The table below lists the elastic constant C11, elastic constant C33 and elastic constant C12 of 13 crystals that contain tantalum, all calculated with MACE-MPA-0 in MACE.

| crystal | structure | C11 (GPa) | C33 (GPa) | C12 (GPa) |
|---|---|---|---|---|
| ZrTaSiC | R3m | 261.69 | 120.8 | 115.3 |
| TaCrN2 | P4/mmm | 284.26 | 474.3 | 298.2 |
| TiTaVC | R3m | 313.89 | 282.9 | 139.9 |
| Ta5Nb2Ru7 | P4/mmm | 318.14 | 343.1 | 134.8 |
| Ta3Co7Mo3 | R3m | 340.96 | 390.0 | 166.1 |
| Ta2Al3Pt | R-3m | 344.09 | 365.9 | 152.2 |
| Ta3Ru2W | P4/mmm | 345.45 | 386.0 | 213.7 |
| TaCuWMo3 | R3m | 362.23 | 388.9 | 214.6 |
| TaWMoN3 | P-6 | 369.65 | 560.7 | 369.5 |
| Ta3Ru5W2 | P4/mmm | 414.00 | 300.0 | 141.8 |
| Ta3Nb3C4 | P3m1 | 424.59 | 449.6 | 242.7 |
| Hf2TaC3 | I4/mmm | 617.69 | 665.5 | 193.4 |
| TaW4C5 | P-6m2 | 763.65 | 834.0 | 293.4 |

There is a tendency in the table: a higher elastic constant C12 mostly comes with a higher elastic constant C33. Compare Ta3Nb3C4 with Hf2TaC3. Although Ta3Nb3C4 has a higher elastic constant C12 (242.7 GPa versus 193.4 GPa), its elastic constant C33 is lower (449.6 GPa versus 665.5 GPa).

In the elastic constant C12 column the two ends are TaWMoN3 and ZrTaSiC: TaWMoN3 has the highest elastic constant C12 with 369.5 GPa, and ZrTaSiC the lowest elastic constant C12 with 115.3 GPa. The elastic constant C12 of TaCrN2 (298.2 GPa) is very close to that of TaW4C5 (293.4 GPa), while the elastic constant C33 is clearly different: 474.3 GPa for TaCrN2 and 834.0 GPa for TaW4C5.